# Table of electron affinity, ionisation energy and band gap for films that contain nitrogen

These are my PBE results from GPAW 26.7.0 for 17 films that contain nitrogen, listing the electron affinity, ionisation energy and band gap of each. For the structures I used r2SCAN relaxations done in advance, with a different method from the one used here.

| crystal | crystal structure | film | electron affinity (eV) | ionisation energy (eV) | band gap (eV) |
|---|---|---|---|---|---|
| NaCNO(11-20) | R3m | 6.9 Å | 1.5 | 6.20 | 4.70 |
| NaNO2(110) | Imm2 | 15.2 Å | 3.2 | 5.64 | 2.41 |
| AlN(110) | zinc blende | 7.7 Å | 3.0 | 5.41 | 2.36 |
| AlGa2N3(100) | Imm2 | 7.9 Å | 3.7 | 5.56 | 1.82 |
| TaNO(001) | P2_1/c | 10.3 Å | 5.1 | 6.95 | 1.81 |
| GaN(110) | zinc blende | 8.0 Å | 4.1 | 5.69 | 1.59 |
| ScN(110) | zinc blende | 6.8 Å | 2.1 | 3.60 | 1.53 |
| AlGa3P2N2(010) | Cm | 8.8 Å | 3.9 | 5.33 | 1.41 |
| InAlN2(010) | Pna2_1 | 10.0 Å | 4.2 | 5.45 | 1.27 |
| In3AsPN(010) | Cm | 8.1 Å | 4.1 | 4.99 | 0.85 |
| MgGeN2(11-20) | R3m | 9.6 Å | 4.1 | 4.84 | 0.77 |
| InN(10-10) | wurtzite | 6.2 Å | 4.5 | 5.19 | 0.73 |
| Al3AsPN(11-20) | P3m1 | 5.5 Å | 4.4 | 5.10 | 0.65 |
| BN(110) | zinc blende | 3.8 Å | 5.6 | 6.05 | 0.45 |
| In3As2N(100) | I-4m2 | 4.1 Å | 4.3 | 4.55 | 0.30 |
| SiGeSnN4(010) | P2_1/m | 7.9 Å | 5.3 | 5.49 | 0.22 |
| Sn3N4(0001) | P6_3/m | 6.9 Å | 4.8 | 5.05 | 0.20 |

Crystals with a larger band gap mostly have a smaller electron affinity, though not in every case. I'd point to TaNO(001) and MgGeN2(11-20) as one exception. The band gap is 1.81 eV for TaNO(001) and 0.77 eV for MgGeN2(11-20), while the electron affinity is 5.1 eV for TaNO(001) and 4.1 eV for MgGeN2(11-20), so the electron affinity of TaNO(001) is larger despite its larger band gap.